The table lists the surface energy and work function of 12 films with (010) faces that contain molybdenum, calculated with PBEsol in VASP.

| crystal | crystal structure | film | surface energy (J/m²) | work function (eV) |
|---|---|---|---|---|
| WMoSi4(010) | P2_1/m | 4.5 Å | 2.455 | 4.5 |
| W2Mo(010) | Fmmm | 4.5 Å | 3.264 | 4.6 |
| NbMo5(010) | Cmmm | 6.7 Å | 3.076 | 4.8 |
| ZrHfMo2C4(010) | C2/m | 4.7 Å | 3.122 | 3.9 |
| WMo2(010) | Cmmm | 20.0 Å | 3.326 | 4.8 |
| TiMoP2(010) | Imm2 | 4.9 Å | 2.755 | 4.4 |
| MoSi2C3(010) | Imm2 | 19.2 Å | 1.705 | 5.2 |
| W2MoSi5Ge(010) | Cm | 6.8 Å | 2.397 | 4.4 |
| WMo(010) | Pmm2 | 15.6 Å | 3.331 | 4.8 |
| Ti2TaMo3(010) | Cmmm | 6.9 Å | 2.560 | 4.7 |
| Zr3Ru2MoSi3(010) | Amm2 | 11.8 Å | 2.747 | 4.0 |
| Ti3MoCN(010) | Imm2 | 4.2 Å | 2.080 | 3.5 |

WMo(010) has the highest surface energy in the table, and MoSi2C3(010) has the lowest surface energy. In this table, the work function and the surface energy vary largely independently of each other. For the 4 crystals that contain silicon, the mean surface energy is 2.326 J/m². The remaining crystals average 2.939 J/m².